The table below lists the densities of states near the Fermi level of 20 crystals of three elements, which we calculate with PBEsol in FLEUR. We relax the crystal structures with LDA before these calculations. Unlike the other values, the mean atomic mass follows directly from the formula.

| crystal | structure | mean atomic mass (u) | DOS within 0.2 eV of the Fermi level (states/eV per atom) |
|---|---|---|---|
| Ta4Ge3C | P-43m | 119.21 | 0.548 |
| ScBN2 | R-3m | 20.95 | 0.020 |
| AgAuSb2 | Cmmm | 137.09 | 0.390 |
| Cu3Ag3Pb2 | Pmm2 | 116.08 | 0.276 |
| EuScAl8 | C2/m | 41.28 | 0.524 |
| Zr6FeTe2 | P-62m | 95.38 | 0.816 |
| Au2BiSb | P4/mmm | 181.17 | 0.484 |
| NbRuO4 | Cmmm | 43.00 | 0.655 |
| ZrVSi2 | Pmn2_1 | 49.58 | 0.644 |
| GePbBi2 | R3m | 174.45 | 0.570 |
| Fe2CoNi | Pmmm | 57.33 | 1.453 |
| Sc2Te2Se | I-4m2 | 84.82 | 0.241 |
| In2SbP | Cm | 95.59 | 0.412 |
| Cu3Ag3Sn2 | Pmm2 | 93.96 | 0.256 |
| Al3CoAu | P3m1 | 67.37 | 0.230 |
| Mn3RhN | Pm-3m | 56.35 | 1.224 |
| Zr5Te2Se2 | C2/m | 96.58 | 0.589 |
| TaMoN2 | P-3m1 | 76.23 | 0.383 |
| TiMoN2 | P6_3/mmc | 42.96 | 0.390 |
| ZrTiN2 | R-3m | 41.78 | 0.375 |

The density of states near the Fermi level ranges from 0.020 states/eV per atom for ScBN2 to 1.453 states/eV per atom for Fe2CoNi. The density of states near the Fermi level does not follow the mean atomic mass in any clear way here. For the 3 crystals that contain scandium, the mean density of states near the Fermi level is 0.262 states/eV per atom. For all others it is 0.570 states/eV per atom.